Band gaps of crystals with the rock-salt structure

I calculated the band gaps of 8 crystals with the rock-salt structure with HSE06 in PySCF, and the table below lists the results. The crystal structures had been relaxed with PBE before these calculations. Mean atomic masses follow from the formulas alone.

| crystal | band gap (eV) | mean atomic mass (u) |
|---|---|---|
| PbSe | 0.733 | 143 |
| BaSe | 2.916 | 108 |
| BaS | 3.232 | 85 |
| RbBr | 5.332 | 83 |
| CdS | 0.873 | 72 |
| LiI | 5.135 | 67 |
| RbF | 7.344 | 52 |
| LiCl | 7.539 | 21 |

The mean atomic mass and the band gap tend to move in opposite directions in this table, although a few rows break the pattern. BaS and CdS do not fit the trend: mean atomic mass 85 u against 72 u, yet band gap 3.232 eV against 0.873 eV, so the band gap of BaS is larger. The band gap of LiCl, 7.539 eV, is the largest band gap here, while that of PbSe, 0.733 eV, is the smallest band gap.